For 10 crystals of space group P4/mmm, we calculated the density and mean nearest-neighbour distance. The calculations used PBE and were carried out in GPAW 26.7.0. No calculation was needed for the mean atomic mass. The chemical formula fixes it. PBE tends to overestimate volumes a little. That makes its densities slightly lower than measured ones.

| crystal | mean atomic mass (u) | density (g/cm³) | mean nearest-neighbour distance (Å) |
|---|---|---|---|
| SrCaLi2H6 | 15 | 2.37 | 1.9988 |
| HfTiN2 | 64 | 9.74 | 2.2078 |
| SrCaCu2Se4 | 71 | 4.85 | 2.6420 |
| NbCoRu2 | 88 | 10.60 | 2.6956 |
| TiAl6W | 49 | 5.28 | 2.7030 |
| ScAgSe2 | 78 | 6.00 | 2.7532 |
| Y2CoSn8 | 108 | 7.29 | 3.0473 |
| SnPbTeSe | 133 | 7.00 | 3.1574 |
| Rb2SnPbBr6 | 98 | 3.88 | 3.1910 |
| KAg | 73 | 3.52 | 3.5585 |

As a rule, the mean atomic mass is higher where the mean nearest-neighbour distance is larger. KAg and Y2CoSn8 go against this tendency. KAg has the larger mean nearest-neighbour distance, 3.5585 Å against 3.0473 Å. Yet its mean atomic mass is lower, 73 u against 108 u. The mean nearest-neighbour distance spans a range from 1.9988 Å for SrCaLi2H6 to 3.5585 Å for KAg.